**Calculated maximum zone-centre phonon frequency without LO shift and lattice parameter a for crystals with the fluorite structure**

The table lists the maximum zone-centre phonon frequency without LO shift and lattice parameter a of 9 crystals with the fluorite structure, calculated with PET-OMAD-S in UPET 0.3.1.

| crystal | max. phonon at Γ, no LO shift (cm⁻¹) | a (Å) |
|---|---|---|
| NbH2 | 1283.20 | 4.517 |
| SrH2 | 851.75 | 5.785 |
| MgF2 | 394.34 | 4.934 |
| SrF2 | 280.07 | 5.757 |
| PtGe2 | 169.69 | 5.997 |
| BaCl2 | 158.42 | 7.247 |
| SiPb2 | 155.86 | 6.982 |
| ZrSe2 | 155.11 | 6.498 |
| PdSn2 | 136.74 | 6.444 |

- At 7.247 Å, BaCl2 showed the largest lattice parameter a of the table. NbH2 showed the smallest lattice parameter a, at 4.517 Å.
- Crystals with a larger lattice parameter a mostly had a lower maximum zone-centre phonon frequency without LO shift.
- Against this tendency, the maximum zone-centre phonon frequency without LO shift of BaCl2 (158.42 cm⁻¹) was higher than that of PdSn2 (136.74 cm⁻¹), even though its lattice parameter a was larger (7.247 Å against 6.444 Å).
- Although SrH2 and SrF2 were nearly matched in lattice parameter a (5.785 Å against 5.757 Å), the maximum zone-centre phonon frequency without LO shift came out at 851.75 cm⁻¹ for SrH2 and 280.07 cm⁻¹ for SrF2.